We report distance to the site's neighbours and change in volume per atom of 9 point defects in crystals that contain tellurium, all computed with TPSS using VASP.

| crystal | crystal structure | defect | mean distance to neighbours (Å) | change in volume (%) |
|---|---|---|---|---|
| HgZnTe2 | R3m | 25% In | 2.94 | 1.97 |
| PbTe | rock salt | Sb-doped, cell of 32 atoms | 3.21 | -0.57 |
| Hg5Te4S | R3m | 25% Cl | 2.89 | 0.52 |
| CdCu2SnTe4 | I-42m | Pd-doped, cell of 32 atoms | 2.64 | 0.42 |
| CdHgTeS | Cm | 25% Ga, +1.5% biaxial strain in the (11-20) plane | 2.62 | -0.24 |
| Mg2Cd2HgTe5 | R3m | 16.7% Sb | 3.07 | 1.96 |
| ZnTe | wurtzite | 25% Ga, +1% biaxial strain in the (0001) plane | 2.76 | 2.44 |
| ReTeS | F-43m | 25% As | 2.49 | 0.30 |
| Sn2TeS3 | Ima2 | 16.7% Cl | 2.82 | 2.57 |

Sorting by change in volume per atom reveals no consistent pattern in the distance to the site's neighbours. The change in volume per atom is largest for Sn2TeS3 with 16.7% Cl, at 2.57 %, and smallest for Sb-doped PbTe, at -0.57 %.